Calculated minimum direct gaps for 6 crystals that contain tin (revTPSS, VASP 6.6.1). Geometries: taken from a prior relaxation with r2SCAN+D3(BJ). The mean atomic mass is not a calculated result but follows from the formula.

\begin{tabular}{lrrr}
\hline
crystal & structure & minimum direct gap (eV) & mean atomic mass (u) \\
\hline
FeSn2C6N6 & P-3 & 3.68 & 30 \\
MgSn3O4 & Pmm2 & 1.89 & 56 \\
MgSn3O4 & P4mm & 1.70 & 56 \\
ZrSn3S8 & C2/m & 1.08 & 59 \\
CdSnS2 & R3m & 0.91 & 74 \\
ZrSn3Se8 & P-3m1 & 0.29 & 90 \\
\hline
\end{tabular}

Where the minimum direct gap is larger, the mean atomic mass tends to be lower.